# Results for crystals that contain selenium: mean nearest-neighbour distance and band gap

For 15 crystals that contain selenium, mean nearest-neighbour distance and band gap were calculated with SCAN in GPAW. The table sums up what came out. The mean atomic mass in the table is not a calculated result. It follows directly from the formula.

```
crystal	mean nearest-neighbour distance (Å)	mean atomic mass (u)	band gap (eV)
CsGaSeO (Pmm2)	2.300	74.4	0.0
Zn4TeSeS2 (P-42m)	2.401	66.5	1.6
Mg8TeSeS6 (Cm)	2.474	37.1	2.4
Zn3TeSe2 (I-4m2)	2.486	80.3	1.5
ZnCdSe2 (P3m1)	2.497	83.9	1.2
ZnHgSe2 (P-4m2)	2.509	106.0	0.3
Li2Al2Te3Se (C2)	2.531	66.2	2.8
ZrSeO (half-Heusler)	2.577	62.1	1.3
Cd4Se3S (Cm)	2.593	89.8	1.1
Cd12Te2Se9S (Cm)	2.638	97.8	1.0
ScSe (rock salt)	2.730	62.0	0.0
MgSe (rock salt)	2.734	51.6	2.5
Ca2SeS (P4/mmm)	2.907	47.8	2.7
GeSnSe2 (P4/mmm)	2.909	87.3	0.0
PbSe (rock salt)	3.077	143.1	0.5
```

Knowing the mean atomic mass of a crystal here tells you little about its mean nearest-neighbour distance. Of all the crystals listed, PbSe has the largest mean nearest-neighbour distance (3.077 Å) and CsGaSeO the smallest (2.300 Å).